Calculated mean nearest-neighbour distance, effective hole mass and band gap of crystals that contain oxygen

The mean nearest-neighbour distance, effective hole mass and band gap reported here for 15 crystals that contain oxygen are calculated values. They were obtained with CP2K 2026.2, using optB88-vdW.

\begin{tabular}{lrrr}
\hline
crystal & mean nearest-neighbour distance (Å) & hole mass (mₑ) & band gap (eV) \\
\hline
CO2 (C2/c) & 1.39 & 2.0 & 6.8 \\
HfSnO4 (I4\_1/a) & 2.03 & 2.3 & 3.1 \\
TeO2 (P4\_12\_12) & 1.96 & 1.7 & 2.7 \\
SeO2 (P4\_12\_12) & 1.71 & 9.0 & 2.6 \\
K3NaTe2O8 (P-3m1) & 2.07 & 2.7 & 2.3 \\
Ca5ZnO6 (P-6m2) & 2.24 & 3.9 & 2.3 \\
Si2GeSnO8 (Imm2) & 1.82 & 1.5 & 2.2 \\
BiBrO (P4/nmm) & 2.66 & 1.2 & 2.1 \\
GeO2 (I4\_1/amd) & 1.89 & 2.9 & 1.9 \\
ZrTiPb2O6 (P4mm) & 2.09 & 0.5 & 1.8 \\
CdH2O2 (P-3m1) & 1.25 & 1.2 & 1.6 \\
Ti3GeO8 (P2/m) & 1.94 & 2.1 & 1.5 \\
CdSnO2 (P4/nmm) & 2.26 & 0.9 & 1.0 \\
Ta2MoO8 (Cmm2) & 1.88 & 2.3 & 1.0 \\
Ti2CO2 (I-4m2) & 1.88 & 3.8 & 1.0 \\
\hline
\end{tabular}

The mean nearest-neighbour distance is largest for BiBrO (2.66 Å) and smallest for CdH2O2 (1.25 Å). A systematic dependence of the effective hole mass on the mean nearest-neighbour distance cannot be identified from these data.